Calculated quantities: electron affinity, band gap and ionisation energy. Set: 14 films that contain tellurium. Method: PBE+D3(BJ). Program: GPAW 26.7.0. Atomic positions and cell parameters were taken from a preceding PBEsol relaxation.

| crystal | crystal structure | film | electron affinity (eV) | band gap (eV) | ionisation energy (eV) |
|---|---|---|---|---|---|
| Zn2TeSe(10-10) | – | 7 Å, Se at the surface | 3.77 | 1.89 | 5.66 |
| MgZnTe2(11-20) | P3m1 | 8.8 Å | 3.29 | 2.30 | 5.59 |
| CdTe(11-20) | wurtzite | 6.9 Å | 3.58 | 1.86 | 5.45 |
| ZnCdTeSe(11-20) | P3m1 | 8.5 Å | 3.82 | 1.62 | 5.44 |
| MgZnHgTe3(11-20) | P3m1 | 9.0 Å | 3.79 | 1.53 | 5.31 |
| GaAgTeSe(11-20) | P3m1 | 9.6 Å | 4.41 | 0.83 | 5.24 |
| Cd2Hg3Te4Se(100) | Imm2 | 9.1 Å | 4.16 | 0.93 | 5.09 |
| Zn3TeSe2(110) | – | 12 Å, Te at the surface | 3.59 | 1.44 | 5.04 |
| ZnTe(10-10) | P6_422 | 13.5 Å | 4.06 | 0.81 | 4.87 |
| HgTe(10-10) | P3_121 | 10.4 Å | 4.38 | 0.42 | 4.79 |
| BiSb3Te5Se(010) | Cm | 8.5 Å | 3.77 | 0.78 | 4.54 |
| Sb4Te5Se(010) | C2/m | 8.5 Å | 3.91 | 0.62 | 4.53 |
| NaSbTe2(11-20) | R-3m | 10.9 Å | 3.95 | 0.55 | 4.51 |
| LiSbTe2(11-20) | R-3m | 4.3 Å | 3.16 | 1.22 | 4.38 |

Ionisation energy ranges from 4.38 eV for LiSbTe2(11-20) to 5.66 eV for Zn2TeSe(10-10). Crystals with a larger band gap mostly have a higher ionisation energy as well.

The tendency does not hold for LiSbTe2(11-20) compared with HgTe(10-10). Although the band gap of LiSbTe2(11-20) is larger (1.22 eV against 0.42 eV), its ionisation energy, 4.38 eV, is lower than the 4.79 eV of HgTe(10-10). Averaged over the 4 crystals that contain antimony, the ionisation energy is 4.49 eV. Averaged over the rest, it is 5.25 eV.